Calculated values: distance to the site's neighbours and change in volume per atom of indium-doped crystals

This table covers 9 indium-doped crystals. Their distance to the site's neighbours and change in volume per atom were obtained from calculations with PET-OMat-S+D3(BJ) in UPET.

| crystal | crystal structure | defect | mean distance to neighbours (Å) | change in volume (%) |
|---|---|---|---|---|
| LaAlO3 | R-3c | In-doped, cell of 40 atoms | 2.0972 | 4.008 |
| AlN | P6_3/mmc | In-doped, cell of 32 atoms | 2.1316 | 3.599 |
| AlGaO3 | C2/m | In-doped, cell of 30 atoms | 2.1570 | 2.718 |
| ZnGeN2 | R-3m | In-doped, cell of 28 atoms | 2.2511 | 2.443 |
| Si4GeC5 | P3m1 | In-doped, cell of 40 atoms | 2.1132 | 1.915 |
| GeS2 | Ibam | In-doped, −2.4% biaxial strain in the (001) plane, cell of 36 atoms | 2.4826 | 1.451 |
| MgSe | rock salt | In-doped, cell of 54 atoms | 2.7917 | 0.907 |
| Cd2SnO4 | Pbam | In-doped, cell of 28 atoms | 2.2624 | 0.185 |
| SnSe2 | P6_3mc | In-doped, −3% biaxial strain in the (0001) plane, cell of 24 atoms | 2.7235 | -0.655 |

In-doped MgSe shows the largest distance to the site's neighbours in the table (2.7917 Å), while In-doped LaAlO3 shows the smallest distance to the site's neighbours (2.0972 Å). In most pairs of crystals, the one whose distance to the site's neighbours is larger has the smaller change in volume per atom. Take In-doped AlGaO3 and In-doped Si4GeC5. The distance to the site's neighbours of In-doped AlGaO3 is larger, 2.1570 Å against 2.1132 Å, but its change in volume per atom, 2.718 %, is larger than that of In-doped Si4GeC5, 1.915 %. In-doped LaAlO3 and In-doped Si4GeC5 have nearly the same distance to the site's neighbours (2.0972 Å and 2.1132 Å) but clearly different values of the change in volume per atom, at 4.008 % and 1.915 %. The mean distance to the site's neighbours is 2.1286 Å for the 3 crystals that contain aluminium and 2.4374 Å for all other crystals in the table.